### Table of substitution energy and change in volume per atom for titanium-doped crystals

With HSE06 in the unnamed code, the substitution energy and change in volume per atom were calculated for 12 titanium-doped crystals, and the table collects the results.

| crystal | crystal structure | defect | substitution energy (eV) | change in volume (%) |
|---|---|---|---|---|
| LaAlO3 | R-3c | Ti-doped, cell of 40 atoms | 0.534 | 2.02 |
| V3Ni | Pm-3n | Ti-doped, cell of 32 atoms | −0.101 | 0.72 |
| VIr3 | Cu3Au type | Ti-doped, cell of 32 atoms | −1.261 | 0.45 |
| IrO2 | rutile | Ti-doped, cell of 24 atoms | −6.879 | 0.08 |
| Sc6TeO12 | R-3 | Ti-doped, cell of 38 atoms | 2.202 | −0.09 |
| TaN | WC type | Ti-doped, cell of 36 atoms | −0.448 | −0.46 |
| ZrHfSbAs | P6_3mc | Ti-doped, cell of 32 atoms | 0.814 | −0.87 |
| Hf4Co7Ge6 | Im-3m | Ti-doped, cell of 34 atoms | 0.430 | −0.95 |
| CaF2 | fluorite | Ti-doped, cell of 48 atoms | 2.613 | −1.05 |
| InAg2BSe4 | I-4 | Ti-doped, cell of 32 atoms | −1.216 | −1.08 |
| BaHfN2 | P4/nmm | Ti-doped, cell of 32 atoms | 0.195 | −1.45 |
| HfB2 | P6/mmm | Ti-doped, cell of 24 atoms | 0.061 | −1.67 |

At the extremes of change in volume per atom stand Ti-doped LaAlO3 with 2.02 % and Ti-doped HfB2 with −1.67 %. Across these crystals, the change in volume per atom gives no clear indication of the substitution energy.

Energies are for neutral defects whose atoms are exchanged with the pure elements.